### A table of density, Young's modulus and Debye temperature for crystals of three elements

We calculated the density, Young's modulus and Debye temperature for 19 crystals of three elements and collected the results in the table below. The method was SevenNet-l3i5, and the program was SevenNet.

| crystal | density (g/cm³) | Young's modulus (GPa) | elastic Debye temperature (K) |
|---|---|---|---|
| LiGaSe2 (Ima2) | 4.05 | 35.14 | 209.35 |
| Al4CuAg (P4/mmm) | 4.32 | 72.53 | 318.56 |
| Si2Ge3Sn (Pmn2_1) | 4.49 | 75.63 | 291.97 |
| Si2Ge3Sn (P3m1) | 4.50 | 74.94 | 290.34 |
| In4As3P (P-43m) | 5.14 | 61.86 | 233.75 |
| TiCoSi (half-Heusler) | 5.26 | 123.38 | 403.62 |
| GeSnSe2 (P4/mmm) | 5.68 | 72.47 | 251.86 |
| Co3NiO6 (R3) | 6.03 | 135.84 | 462.15 |
| In2AsN (P-4m2) | 6.14 | 56.45 | 220.79 |
| MoTeBr (F-43m) | 6.44 | 41.96 | 175.65 |
| Ni2SiGe (P2_1/m) | 7.04 | 125.26 | 365.37 |
| Zr2MoN3 (P-3m1) | 7.64 | 191.92 | 447.33 |
| CrMoN2 (Cm) | 7.85 | 354.70 | 658.85 |
| VCo3N (Pm-3m) | 7.87 | 174.70 | 440.80 |
| HfTi2N3 (P2_1/m) | 8.46 | 337.64 | 599.63 |
| MnFeNi2 (P-6m2) | 8.80 | 222.23 | 469.69 |
| TaNb5Fe7 (R3m) | 9.31 | 173.52 | 363.09 |
| TaGa6W (C2/m) | 10.48 | 55.32 | 184.19 |
| TaMoC2 (Pmm2) | 11.43 | 373.33 | 540.95 |

When we sorted the crystals by Young's modulus, the Debye temperature mostly rose along with it: where the Young's modulus was higher, the Debye temperature was usually higher too. Not all crystals followed this. Compared with Co3NiO6, VCo3N had a higher Young's modulus, 174.70 GPa against 135.84 GPa, and still a lower Debye temperature, 440.80 K against 462.15 K. Of all the crystals, TaMoC2 had the highest Young's modulus (373.33 GPa), while LiGaSe2 had the lowest (35.14 GPa). The mean Young's modulus was 240.48 GPa for the 4 crystals that contain molybdenum and 119.79 GPa for all the others.